The table lists band gap, effective hole mass and formation energy for 9 crystals that contain oxygen. All values were calculated at the PBE level with CP2K.

| crystal | structure | band gap (eV) | hole mass (mₑ) | formation energy (eV/atom) |
|---|---|---|---|---|
| SrPbO3 | Cmcm | 0.57 | 0.6 | -1.69 |
| Mg3Zn4O7 | R3m | 1.10 | 0.7 | -1.85 |
| Sr2TaAlO6 | P4/mmm | 1.10 | 1.3 | -3.07 |
| Sr2TiPbO6 | Amm2 | 0.87 | 1.4 | -2.34 |
| CaHClO | P6_3mc | 5.20 | 1.4 | -2.15 |
| Zr2HfTiSi4O16 | C2 | 2.40 | 1.6 | -2.95 |
| ZrTiSi2N4O2 | P1 | 2.67 | 1.9 | -1.74 |
| Al3InO6 | Cm | 1.23 | 2.3 | -2.35 |
| ZrAlAg2BO6 | R3m | 0.96 | 3.1 | -1.92 |

Sorting by formation energy does not bring any clear order into the band gap. The formation energy ranges from -3.07 eV/atom for Sr2TaAlO6 to -1.69 eV/atom for SrPbO3.